For 16 crystals of space group P-4m2, density, formation energy and mean nearest-neighbour distance were computed. The method was PET-OMat-S+D3(BJ), and the program was UPET. The table shows the results. The mean atomic mass follows directly from the formula. It was not calculated.

\begin{tabular}{lrrrr}
\hline
crystal & mean atomic mass (u) & density (g/cm³) & formation energy (eV/atom) & mean nearest-neighbour distance (Å) \\
\hline
LiAlI4 & 90.25 & 4.53 & -0.89 & 2.687 \\
Hg2TeSe & 151.94 & 7.81 & -0.11 & 2.732 \\
HgICl & 120.98 & 5.92 & -0.68 & 2.692 \\
CsMgAgSe2 & 84.61 & 4.59 & -0.40 & 2.890 \\
InCuTe2 & 108.39 & 6.75 & -0.08 & 2.797 \\
Al3CuP2Se2 & 45.55 & 3.65 & -0.57 & 2.366 \\
ZrTiCo2Bi2 & 112.49 & 10.07 & -0.38 & 2.617 \\
HgCdTe2 & 142.05 & 6.75 & -0.21 & 2.829 \\
Ga2SbP & 73.05 & 4.99 & -0.18 & 2.465 \\
Ga3InP4 & 55.99 & 4.33 & -0.33 & 2.388 \\
GaAlN2 & 31.18 & 4.72 & -1.07 & 1.909 \\
CdHgBr4 & 105.44 & 5.28 & -0.86 & 2.650 \\
Ga2SbAs & 84.03 & 5.40 & -0.16 & 2.532 \\
LiAlCl4 & 29.29 & 2.49 & -1.60 & 2.319 \\
LiAlBr4 & 58.92 & 4.04 & -1.23 & 2.483 \\
Zn2TeSe & 84.33 & 5.52 & -0.50 & 2.516 \\
\hline
\end{tabular}

A higher mean atomic mass mostly goes with a larger mean nearest-neighbour distance. HgICl does not follow this. Its mean atomic mass is higher than that of CsMgAgSe2, 120.98 u against 84.61 u. Yet its mean nearest-neighbour distance is smaller: 2.692 Å against 2.890 Å. In the series LiAlCl4 2.319 Å, LiAlBr4 2.483 Å, LiAlI4 2.687 Å, one element changes down its group. The mean nearest-neighbour distance rises at every step. CsMgAgSe2 has the largest mean nearest-neighbour distance in the table, 2.890 Å. The smallest mean nearest-neighbour distance belongs to GaAlN2, with 1.909 Å.